Using Quantum ESPRESSO, the formation energy and band gap of the 13 crystals that contain oxygen collected in this table were computed with PBEsol. No calculation is involved in the mean atomic mass, which follows from the composition given by the formula.

| crystal | formation energy (eV/atom) | band gap (eV) | mean atomic mass (u) |
|---|---|---|---|
| HfTiSi2O8 (I-4m2) | −3.09 | 2.65 | 34.2 |
| CuScO2 (P6_3/mmc) | −2.43 | 2.30 | 35.1 |
| Zr2HfTiO8 (R-3m) | −3.36 | 1.98 | 44.7 |
| KLiTaNbO6 (F-43m) | −2.61 | 1.90 | 41.6 |
| HfHgO3 (R-3c) | −2.26 | 1.40 | 85.4 |
| LiCr4BiO8 (I-4m2) | −1.86 | 1.16 | 39.4 |
| La4Pd3O10 (I4/mmm) | −2.09 | 0.00 | 60.9 |
| La4Pt3O10 (I4/mmm) | −1.96 | 0.00 | 76.5 |
| MgCd2HgO4 (R3m) | −1.18 | 0.00 | 64.2 |
| TiFeO3 (R3c) | −2.27 | 0.00 | 30.3 |
| GaFe2O4 (spinel) | −1.45 | 0.00 | 35.1 |
| CdCuSn2O6 (R3) | −1.30 | 0.00 | 50.9 |
| Li2HfVO4 (P4/mmm) | −2.53 | 0.00 | 38.4 |

Across the table, the formation energy ranges from −3.36 eV/atom for Zr2HfTiO8 to −1.18 eV/atom for MgCd2HgO4. Moving to entries with a larger band gap, one usually finds that the formation energy is lower. Compared with TiFeO3, LiCr4BiO8 has a larger band gap (1.16 eV vs. 0.00 eV) and still a higher formation energy (−1.86 eV/atom vs. −2.27 eV/atom), contrary to the trend. A mean formation energy of −2.91 eV/atom is found for the 3 entries that contain titanium, while the remaining entries give −1.97 eV/atom.